Using AM05 in SIESTA, we calculate the surface energy, electron affinity and mean nearest-neighbour distance for each of 13 films with (11-20) faces. The table shows the values.

\begin{tabular}{lrrrrr}
\hline
crystal & crystal structure & film & surface energy (J/m²) & electron affinity (eV) & mean nearest-neighbour distance (Å) \\
\hline
AlN(11-20) & wurtzite & 7.8 Å & 2.52 & 2.84 & 1.8489 \\
LaLuO3(11-20) & P3m1 & 3.7 Å & 1.03 & 0.90 & 2.1411 \\
RbLaO2(11-20) & R-3m & 5.6 Å & 0.96 & 0.36 & 2.4546 \\
AlP(11-20) & wurtzite & 7.7 Å & 0.85 & 3.90 & 2.3416 \\
GaIn2Sb3(11-20) & P3m1 & 9.0 Å & 0.40 & 3.67 & 2.7513 \\
MgZnSe2(11-20) & P3m1 & 4.1 Å & 0.34 & 3.11 & 2.4499 \\
ZnHgS2(11-20) & R3m & 7.9 Å & 0.31 & 4.00 & 2.3570 \\
ZnTe(11-20) & wurtzite & 12.8 Å & 0.27 & 3.17 & 2.6261 \\
Cd2SeS(11-20) & P3m1 & 4.2 Å & 0.26 & 3.53 & 2.5042 \\
HgCdTe2(11-20) & P3m1 & 6.9 Å & 0.21 & 3.44 & 2.7839 \\
Hg2TeS(11-20) & R3m & 8.8 Å & 0.16 & 4.12 & 2.5844 \\
CsClO3(11-20) & R3m & 6.3 Å & 0.13 & 0.94 & 1.8491 \\
Ca2SbBr(11-20) & P-6m2 & 10.6 Å & 0.11 & 2.72 & 3.0379 \\
\hline
\end{tabular}

No clear tendency connects mean nearest-neighbour distance and electron affinity in the table.